Calculated elastic constant C11, Poisson's ratio, bulk modulus and mean nearest-neighbour distance of crystals that contain platinum

For 12 crystals that contain platinum, the elastic constant C11, Poisson's ratio, bulk modulus and mean nearest-neighbour distance given here were obtained from PET-OMat-S calculations carried out with UPET.

| crystal | C11 (GPa) | Poisson's ratio | bulk modulus (GPa) | mean nearest-neighbour distance (Å) |
|---|---|---|---|---|
| MnFe2Pt (P-6m2) | 466.04 | 0.382 | 330.31 | 2.542 |
| LiPt7 (Fm-3m) | 273.07 | 0.349 | 207.99 | 2.775 |
| VFeNi3Pt3 (P-4m2) | 282.50 | 0.314 | 204.46 | 2.616 |
| PdPt (P4/mmm) | 294.64 | 0.398 | 204.09 | 2.791 |
| CoNi6Pt (Fm-3m) | 278.86 | 0.294 | 198.55 | 2.534 |
| AlNi6Pt (P4/mmm) | 260.18 | 0.313 | 194.74 | 2.520 |
| FeNiPt (P3m1) | 333.37 | 0.311 | 194.08 | 2.543 |
| TaFeNiPt (P4mm) | 310.35 | 0.325 | 192.80 | 2.606 |
| Fe6Co6NiPt (P4mm) | 209.91 | 0.339 | 173.44 | 2.451 |
| AlNiPt (P3m1) | 243.56 | 0.345 | 172.10 | 2.492 |
| FeNi3Pt4 (P4mm) | 234.63 | 0.276 | 158.53 | 2.587 |
| GaInPt (half-Heusler) | 114.02 | 0.384 | 85.10 | 2.717 |

There is a general tendency for the bulk modulus to be higher in crystals whose elastic constant C11 is higher. FeNiPt and LiPt7 go against this: FeNiPt has the higher elastic constant C11 of the two (333.37 GPa against 273.07 GPa), yet its bulk modulus is lower (194.08 GPa against 207.99 GPa).